## Calculated minimum direct gap and volume per atom for crystals that contain silicon

Using Quantum ESPRESSO 7.5 with PBE, the minimum direct gap and volume per atom were calculated for 10 crystals that contain silicon. The table shows the results. The mean atomic mass is not a result of the calculations. It follows directly from the formula.

\begin{tabular}{lrrrr}
\hline
crystal & structure & minimum direct gap (eV) & volume per atom (Å³) & mean atomic mass (u) \\
\hline
ZrSi2Ge3 & P3m1 & 0.426 & 24.2 & 60.9 \\
Si5Ge & I-4m2 & 0.617 & 20.9 & 35.5 \\
Si3Ge & R3 & 0.644 & 21.1 & 39.2 \\
Cu2SiP2Cl2 & Fmm2 & 0.891 & 23.7 & 41.1 \\
Si3PbC4 & P3m1 & 1.074 & 12.4 & 42.4 \\
SiGe2SnS5 & Cm & 1.102 & 22.4 & 50.3 \\
SiGe2Sn3O12 & P2 & 2.336 & 17.0 & 40.1 \\
HfSiO4 & I4\_1md & 3.276 & 10.5 & 45.1 \\
Mg2SiGeN4 & Pc & 3.498 & 11.5 & 25.7 \\
TiSi2O6 & C222 & 4.186 & 16.0 & 22.2 \\
\hline
\end{tabular}

Looking at the volume per atom column, the largest value belongs to ZrSi2Ge3 (24.2 Å³) and the smallest to HfSiO4 (10.5 Å³). A larger minimum direct gap mostly goes with a smaller volume per atom in this table. Compare Cu2SiP2Cl2 with Si5Ge. The minimum direct gap of Cu2SiP2Cl2 is larger (0.891 eV against 0.617 eV), while its volume per atom is larger (23.7 Å³ against 20.9 Å³).